Comparing crystals that contain oxygen by band gap and volume per atom

The table below lists the band gap and volume per atom of 8 crystals that contain oxygen, all calculated with HSE06 in the unnamed code.

```
crystal	structure	band gap (eV)	volume per atom (Å³)
Sr2Ti2O5	P4/mmm	0.00	12.929
BaPb3O4	I4mm	2.84	22.684
ZrO2	C2/m	6.08	14.720
ReO3	ReO3 type	0.00	12.946
ZrGe2O6	P-31m	5.36	10.389
ScAuO2	P6_3/mmc	3.01	13.822
Ca3SiO	Pm-3m	0.47	20.797
YCuO2	R-3m	3.93	15.329
```

In this set of crystals, the band gap does not tell us much about the volume per atom. The two show no clear connection.